**Point defects in crystals that contain tellurium compared by defect formation energy, maximum shift of a host atom, maximum gap near the Fermi level and outward shift of the neighbours**

This table covers 7 point defects in crystals that contain tellurium. Its columns hold the defect formation energy, maximum shift of a host atom, maximum gap near the Fermi level and outward shift of the neighbours, which we obtain from PBEsol calculations in VASP 6.6.1.

```
crystal,crystal structure,defect,defect formation energy (eV),max. shift of a host atom (Å),max. gap near the Fermi level (eV),mean outward shift of neighbours (Å)
ZnCd4Te4Se,R3m,"Te vacancy (site 4 of 4), cell of 29 atoms",2.37,0.9,0.524,-0.45
Al7Te10,R32,"Te vacancy (site 1 of 5), cell of 33 atoms",2.33,0.6,0.822,-0.35
CdHg5Te6,P1,"Hg vacancy (site 1 of 3), cell of 23 atoms",1.38,0.9,0.345,-0.22
Cd4TeSeS2,R3m,"Cd vacancy (next to 1 S and 3 Se), cell of 31 atoms",2.96,0.2,0.472,-0.21
Bi3SbTe6,–,"Te-on-Bi antisite (site 3 of 3), sheet, cell of 20 atoms",1.20,0.4,0.286,0.02
InSb3Te3Se3,–,"Te-on-Se antisite (site 2 of 3), sheet, cell of 20 atoms",0.20,0.0,0.423,0.02
BiSb3Te3Se3,–,"Se-on-Sb antisite (next to 1 Se and 5 Te), sheet, cell of 20 atoms",1.16,0.4,0.267,0.06
```

- Of all entries, the Te vacancy in Al7Te10 shows the largest maximum gap near the Fermi level (0.822 eV), while the Se-on-Sb antisite in BiSb3Te3Se3 shows the smallest maximum gap near the Fermi level (0.267 eV).
- Crystals with a larger outward shift of the neighbours mostly have a smaller maximum gap near the Fermi level.
- The tendency fails for the Te vacancy in Al7Te10 against the Te vacancy in ZnCd4Te4Se: the outward shift of the neighbours of the Te vacancy in Al7Te10 is larger (−0.35 Å versus −0.45 Å), and still its maximum gap near the Fermi level is larger (0.822 eV versus 0.524 eV).

The defects are neutral, and their energies refer to atoms exchanged with the pure elements.